## Crystals of space group P6_3/mmc compared by minimum direct gaps

With SCAN in VASP, we calculate the minimum direct gaps of 7 crystals of space group P6_3/mmc and list them below. All structures here are relaxed beforehand with PBE. The formula gives the mean atomic mass directly, independent of the calculations.

```
crystal  minimum direct gap (eV)  mean atomic mass (u)
GaInO3                      2.00                    47
ScInO3                      2.64                    42
AlInO3                      2.99                    38
NaNbO2                      1.74                    37
SrTiO3                      2.16                    37
YScO3                       3.66                    36
Si                          1.36                    28
```

Of all entries, YScO3 shows the largest minimum direct gap (3.66 eV), while Si shows the smallest minimum direct gap (1.36 eV). Knowing the minimum direct gap of a crystal in this table tells us little about its mean atomic mass.